**Band gap and volume per atom of crystals that contain oxygen**

The table lists band gap and volume per atom for 19 crystals that contain oxygen, all calculated with RPBE in the unnamed plane-wave code.

| crystal | structure | band gap (eV) | volume per atom (Å³) |
|---|---|---|---|
| CaSO4 | F-43m | 4.764 | 26.575 |
| ZrO2 | Pca2_1 | 3.900 | 11.897 |
| ZrO2 | I4_1/amd | 3.889 | 14.846 |
| ZrO2 | P4_2/mnm | 3.554 | 13.331 |
| Al2GaInO6 | R3 | 2.860 | 10.357 |
| SiGeO4 | Cmmm | 2.519 | 9.068 |
| BaCaHfTiO6 | F-43m | 2.479 | 13.685 |
| Ba2ZnMoO6 | Fm-3m | 2.269 | 14.143 |
| KLa2TaO6 | P4mm | 2.201 | 16.053 |
| MgHfO3 | I4/mcm | 2.081 | 12.816 |
| KSc2TaO6 | P4mm | 1.750 | 13.666 |
| SnSiO4 | Cmmm | 1.662 | 10.418 |
| Li8Te3O | Pm-3m | 1.653 | 19.561 |
| KTaAl2O6 | P4mm | 0.241 | 12.059 |
| TiWCO | R3m | 0.000 | 11.004 |
| Ba2CoMoO6 | Fm-3m | 0.000 | 13.796 |
| KTi2TaO6 | P4mm | 0.000 | 15.149 |
| WSiO4 | Cmmm | 0.000 | 9.755 |
| Ba2FeMoO6 | Fm-3m | 0.000 | 13.847 |

Plotted against the band gap, the volume per atom would show no clear pattern for these entries. Mean band gap: 3.781 eV for the 3 crystals that contain zirconium, 1.530 eV for the rest.